**Mean nearest-neighbour distance, bulk modulus, elastic constant C33 and elastic constant C44 in crystals of space group P-6m2**

For 9 crystals of space group P-6m2, we calculated the mean nearest-neighbour distance, bulk modulus, elastic constant C33 and elastic constant C44 with PET-OMAD-S, using UPET. The results are collected in the table that follows.

```
crystal,mean nearest-neighbour distance (Å),bulk modulus (GPa),C33 (GPa),C44 (GPa)
NbMo2CN2,2.179,327.49,697,195.99
TaW2N3,2.187,346.64,604,116.57
HfTaN2,2.205,275.95,473,135.46
ZrTaN2,2.208,268.54,467,138.39
NbRuCN,2.029,261.42,402,37.61
Al6RhIr,2.677,156.65,248,35.97
Ti4AlInC2,2.306,129.83,240,87.34
ZrTiSi2,2.533,122.84,190,117.86
Al4AsPS3,2.423,80.79,137,2.56
```

- The highest elastic constant C33 belongs to NbMo2CN2 (697 GPa), while Al4AsPS3 has the lowest (137 GPa).
- There is a general tendency in the table for a higher elastic constant C33 to go along with a higher bulk modulus.
- One exception is NbMo2CN2. Its elastic constant C33 of 697 GPa is higher than the 604 GPa of TaW2N3, but its bulk modulus, at 327.49 GPa, is lower than that of TaW2N3, at 346.64 GPa.
- On average, the elastic constant C33 is 529 GPa for the 5 crystals that contain nitrogen and 204 GPa for the remaining ones.